### Density of states near the Fermi level, mean nearest-neighbour distance and density of crystals of three elements: calculated values

For 9 crystals of three elements, the density of states near the Fermi level, mean nearest-neighbour distance and density were computed with LDA in CP2K, and the results appear in the table. Unlike the other columns, the mean atomic mass required no calculation beyond the formula.

| crystal | DOS within 0.2 eV of the Fermi level (states/eV per atom) | mean nearest-neighbour distance (Å) | mean atomic mass (u) | density (g/cm³) |
|---|---|---|---|---|
| AlCuS2 (Amm2) | 0.2 | 2.3170 | 39 | 3.86 |
| GeSn2C (Pmn2_1) | 0.1 | 2.2619 | 81 | 6.55 |
| Zr2PC (P-3m1) | 0.6 | 2.4024 | 56 | 6.26 |
| CaCu2Si2 (I4/mmm) | 0.3 | 2.4850 | 45 | 4.83 |
| TiAlN2 (P4/mmm) | 0.2 | 2.0451 | 26 | 4.91 |
| MgGeAs2 (P3m1) | 0.3 | 2.4249 | 62 | 4.17 |
| CoNiSi2 (P4/mmm) | 0.5 | 2.3716 | 43 | 6.96 |
| Ti4CN (I-4m2) | 0.5 | 2.0394 | 36 | 4.86 |
| La2Ni2I (P-6m2) | 0.9 | 2.7967 | 104 | 7.12 |

At one end of the range was La2Ni2I, with a mean nearest-neighbour distance of 2.7967 Å. At the other was Ti4CN, with 2.0394 Å. Crystals with a higher mean atomic mass mostly had a larger mean nearest-neighbour distance as well. The tendency did not hold for GeSn2C and CaCu2Si2. Although GeSn2C had the higher mean atomic mass, 81 u against 45 u, its mean nearest-neighbour distance was smaller (2.2619 Å against 2.4850 Å).